Calculated density of states near the Fermi level and maximum atomic spin moment of crystals that contain manganese

The table below covers 10 crystals that contain manganese. For each one it gives the density of states near the Fermi level and maximum atomic spin moment as I computed them with PBEsol in VASP 6.6.1.

| crystal | DOS within 0.2 eV of the Fermi level (states/eV per atom) | max. spin moment of an atom (μB) |
|---|---|---|
| MnCoPdPt (P4mm) | 0.900 | 3.634 |
| Mn3As2 (C2/m) | 0.872 | 2.877 |
| MnNiRhGe (F-43m) | 0.791 | 3.438 |
| Mn2CoPdGe2 (P-6m2) | 0.745 | 2.851 |
| VMnP2Br2 (Pm) | 0.737 | 1.643 |
| MnAs (rock salt) | 0.633 | 3.442 |
| MnNi2Sb (P6_3/mmc) | 0.610 | 3.616 |
| MnHg2Ge2 (Fmmm) | 0.391 | 0.817 |
| MnHg2Sn2 (Fmmm) | 0.381 | 1.125 |
| MnAu2 (I4/mmm) | 0.315 | 3.782 |

- The maximum atomic spin moment ranges from 0.817 μB for MnHg2Ge2 up to 3.782 μB for MnAu2.
- The maximum atomic spin moment tells you little about the density of states near the Fermi level in this table. I don't see a consistent pattern.
- MnCoPdPt and MnNi2Sb have nearly the same maximum atomic spin moment (3.634 μB and 3.616 μB), but their density of states near the Fermi level differs clearly: 0.900 states/eV per atom against 0.610 states/eV per atom.